# Results for crystals of space group I4/mmm: formation energy, mean nearest-neighbour distance and density

This table contains calculated values of formation energy, mean nearest-neighbour distance and density for 13 crystals of space group I4/mmm. The calculations used PBEsol and were carried out in SIESTA. Unlike the other quantities, the mean atomic mass requires no calculation of the crystal. It is fixed by the formula.

```
crystal,mean atomic mass (u),formation energy (eV/atom),mean nearest-neighbour distance (Å),density (g/cm³)
In4Au3,150,-0.08,2.9660,11.90
CuAuSn,126,-0.08,2.6652,11.83
Ta3Cu4,114,0.07,2.5795,13.47
HfTa2C3,96,-0.85,2.2247,14.05
CaRh2Ge2,78,-0.81,2.5936,7.33
V2TlS2,74,-0.73,2.5524,6.66
HfTi2C3,52,-0.95,2.1410,7.93
Sr3Cr2Br2O5,51,-2.50,2.2869,5.16
V2SeO2,43,-1.73,2.1689,5.70
Ti3Al4,36,-0.22,2.7621,3.72
Ca3Zr2O7,35,-3.26,2.1399,4.09
Ca2HgH6,32,-0.38,2.0694,4.85
V2O5,26,-2.29,1.7739,2.85
```

Mean nearest-neighbour distance ranges from 1.7739 Å for V2O5 to 2.9660 Å for In4Au3. Crystals with a larger mean nearest-neighbour distance mostly have a higher mean atomic mass as well. Compare Ti3Al4 (mean nearest-neighbour distance 2.7621 Å, mean atomic mass 36 u) with HfTa2C3 (mean nearest-neighbour distance 2.2247 Å, mean atomic mass 96 u). Here the crystal with the larger mean nearest-neighbour distance has the lower mean atomic mass.